Listed here are the maximum zone-centre phonon frequency without LO shift, Young's modulus, mean nearest-neighbour distance and minimum optical phonon frequency of 8 crystals that contain aluminium, each value calculated with PBEsol in VASP.

\begin{tabular}{lrrrr}
\hline
crystal & max. phonon at Γ, no LO shift (cm⁻¹) & Young's modulus (GPa) & mean nearest-neighbour distance (Å) & min. optical phonon at Γ (cm⁻¹) \\
\hline
Al2GaInSb4 (Pmm2) & 315.7 & 68.9 & 2.676 & 41 \\
Al2In2SbAs3 (Amm2) & 338.5 & 75.6 & 2.543 & 37 \\
AlIn4P5 (I-4m2) & 405.6 & 89.3 & 2.495 & 56 \\
Al2Ga3InP6 (P3m1) & 453.4 & 113.8 & 2.369 & 41 \\
AlGeP (P3m1) & 432.0 & 117.6 & 2.376 & 68 \\
AlGa2PN2 (P3m1) & 704.0 & 163.2 & 2.004 & 95 \\
Hf2Al3Pd (R-3m) & 477.7 & 214.0 & 2.719 & 106 \\
Al2CuRu3 (P-3m1) & 353.1 & 276.7 & 2.542 & 132 \\
\hline
\end{tabular}

No crystal here has a Young's modulus above that of Al2CuRu3 (276.7 GPa) or below that of Al2GaInSb4 (68.9 GPa). I find that a higher minimum optical phonon frequency usually goes with a higher Young's modulus here.

The tendency does not hold for Al2GaInSb4 and Al2In2SbAs3. The minimum optical phonon frequency of Al2GaInSb4 is higher (41 cm⁻¹ against 37 cm⁻¹), but its Young's modulus (68.9 GPa) is lower than that of Al2In2SbAs3 (75.6 GPa). For the crystals that contain indium, 4 in all, the Young's modulus averages 86.9 GPa, while the others average 192.9 GPa. Whether all of these crystals can actually be made is not settled by calculations like these, and some exist only on paper.